## Calculated maximum shift of a host atom and density of states near the Fermi level for zirconium vacancies in crystals that contain silicon

The table lists the maximum shift of a host atom and density of states near the Fermi level of 9 zirconium vacancies in crystals that contain silicon, calculated with PBEsol in VASP.

```
crystal     crystal structure                                       defect  max. shift of a host atom (Å)  DOS within 0.4 eV of the Fermi level (states/eV per atom)
Zr2TiPtSi4                 Pm  Zr vacancy (15-fold site), cell of 31 atoms                            0.3                                                      0.532
ZrTiWSi6                   P2                 Zr vacancy, cell of 35 atoms                            0.2                                                      0.342
ZrSi2                    Cmcm                 Zr vacancy, cell of 29 atoms                            0.2                                                      0.237
Zr4Co7Si6               Im-3m                 Zr vacancy, cell of 33 atoms                            0.2                                                      0.499
ZrCuSiAs               P4/nmm                 Zr vacancy, cell of 31 atoms                            0.1                                                      0.275
Zr4HfTiSi4               P4/m                 Zr vacancy, cell of 29 atoms                            0.1                                                      0.765
ZrPtSi2                Pmc2_1                 Zr vacancy, cell of 31 atoms                            0.3                                                      0.448
ZrSi                     Pnma                 Zr vacancy, cell of 31 atoms                            0.1                                                      0.400
ZrHfSi2                Pmn2_1                 Zr vacancy, cell of 31 atoms                            0.1                                                      0.369
```

The density of states near the Fermi level ranges from 0.237 states/eV per atom for the Zr vacancy in ZrSi2 to 0.765 states/eV per atom for the Zr vacancy in Zr4HfTiSi4. The density of states near the Fermi level and the maximum shift of a host atom show no clear relation in this table. Splitting the table, the 3 crystals that contain titanium give a mean density of states near the Fermi level of 0.546 states/eV per atom and the remaining ones 0.371 states/eV per atom.